The table below lists the defect formation energy and gap between filled and empty levels of 7 point defects in crystals that contain zinc. All values were calculated with r2SCAN in VASP.

| crystal | crystal structure | defect | defect formation energy (eV) | gap between filled and empty levels (eV) |
|---|---|---|---|---|
| Mg2ZnCdTe4 | Cm | Mg-on-Cd antisite, cell of 32 atoms | −0.971 | 1.973 |
| MgZn3Cd2O6 | Cm | O vacancy (site 1 of 6), cell of 35 atoms | 2.543 | 1.830 |
| MgZnCdTe3 | P3m1 | Zn-on-Cd antisite, cell of 24 atoms | 0.001 | 1.585 |
| ZnCd3HgSe5 | Cm | Se vacancy (site 6 of 6), cell of 39 atoms | 1.803 | 1.312 |
| MgZnCd2O4 | Pm | Zn-on-Cd antisite (site 1 of 2), cell of 32 atoms | −0.804 | 1.008 |
| Zn2TeS | R3m | Zn-on-Te antisite, cell of 28 atoms | 3.015 | 0.788 |
| TiZnO3 | R-3 | Zn vacancy, cell of 39 atoms | 6.524 | 0.000 |

At 1.973 eV, the gap between filled and empty levels of the Mg-on-Cd antisite in Mg2ZnCdTe4 is the largest in this set, while the Zn vacancy in TiZnO3 has the smallest gap between filled and empty levels, 0.000 eV. In this table, a higher defect formation energy mostly goes along with a smaller gap between filled and empty levels. This does not hold for the O vacancy in MgZn3Cd2O6 and the Zn-on-Cd antisite in MgZnCd2O4. Although the O vacancy in MgZn3Cd2O6 has the higher defect formation energy of the two (2.543 eV against −0.804 eV), its gap between filled and empty levels is larger, at 1.830 eV against 1.008 eV. Among the crystals, 4 contain magnesium. Their mean gap between filled and empty levels is 1.599 eV, compared with 0.700 eV for the remaining ones. The defect energies are given for neutral defects, with atoms exchanged with the pure elements.